**The densities of states near the Fermi level of crystals that contain copper**

I ran rev-vdW-DF2 calculations in Quantum ESPRESSO for 19 crystals that contain copper, and the table below gives the densities of states near the Fermi level that came out of them. I included the mean atomic mass, though it comes from the formula alone and not from the calculations.

```
crystal            DOS within 0.2 eV of the Fermi level (states/eV per atom)  mean atomic mass (u)
AlCuTe2 (Amm2)                                                         0.248                    86
CuBiS2 (P3m1)                                                          0.540                    84
CuSn3O4 (P4mm)                                                         0.209                    60
CuTe (Pmmn)                                                            0.361                    96
BeCu2SiC2 (P-6m2)                                                      0.230                    31
MgCuSn2H6 (Amm2)                                                       0.142                    33
CuO (wurtzite)                                                         1.144                    40
CuSnO2 (Cm)                                                            0.285                    54
Cu2ZnSnSe4 (P4mm)                                                      0.482                    78
Cu2SnPbS5 (P3m1)                                                       0.697                    68
CuO (rock salt)                                                        0.733                    40
CdCu2PbS4 (P4mm)                                                       0.443                    72
GaCuO2 (R3m)                                                           0.384                    41
TiCuPbO4 (I4mm)                                                        0.137                    55
CuPbO2 (P4/nmm)                                                        0.252                    76
CuO (Cmce)                                                             0.721                    40
Cu2SnPbTe5 (P3m1)                                                      0.579                   121
CuGeO2 (P4/nmm)                                                        0.260                    42
CuAgSn2 (P4mm)                                                         0.443                   102
```

The highest density of states near the Fermi level belongs to CuO (wurtzite) and the lowest density of states near the Fermi level belongs to TiCuPbO4, with values of 1.144 states/eV per atom and 0.137 states/eV per atom. As far as this table goes, the mean atomic mass shows no clear dependence on the density of states near the Fermi level.